**Results for crystals that contain zinc: effective hole mass, density and effective electron mass**

Using VASP and r2SCAN, we obtained the effective hole mass, density and effective electron mass of 12 crystals that contain zinc, listed in the table that follows.

\begin{tabular}{lrrr}
\hline
crystal & hole mass (mₑ) & density (g/cm³) & electron mass (mₑ) \\
\hline
MgZnSiGeN4 (P1) & 1.36 & 4.7 & 0.289 \\
Mg4ZnCdO6 (P-3m1) & 1.33 & 5.1 & 0.452 \\
Mg7Zn2CdSe4S6 (P1) & 0.82 & 3.3 & 0.231 \\
Zn5CdS6 (P3m1) & 0.62 & 4.3 & 0.199 \\
Mg3ZnSe4 (P3m1) & 0.50 & 3.7 & 0.190 \\
ZnCu2SiSe3S (P1) & 0.47 & 5.0 & 0.160 \\
Zn3CdO4 (P-4m2) & 0.38 & 6.0 & 0.128 \\
CaZn2N2 (P-3m1) & 0.32 & 5.4 & 0.152 \\
Zn4Te3Se (P-4m2) & 0.25 & 5.6 & 0.118 \\
ZnTe (P6\_422) & 0.20 & 6.2 & 0.085 \\
ZnHgSe2 (Cm) & 0.14 & 6.8 & 0.046 \\
Zn4Sn4Sb2AsP5 (P1) & 0.12 & 5.0 & 0.062 \\
\hline
\end{tabular}

Crystals with a larger effective electron mass mostly show a larger effective hole mass too, although not every pair need follow this. Compare Mg4ZnCdO6 and MgZnSiGeN4. Mg4ZnCdO6 has the larger effective electron mass, 0.452 mₑ against 0.289 mₑ, yet the effective hole mass of Mg4ZnCdO6, at 1.33 mₑ, is smaller than the 1.36 mₑ of MgZnSiGeN4. The mean effective electron mass is 0.290 mₑ among the 4 entries that contain magnesium and 0.119 mₑ among those that do not.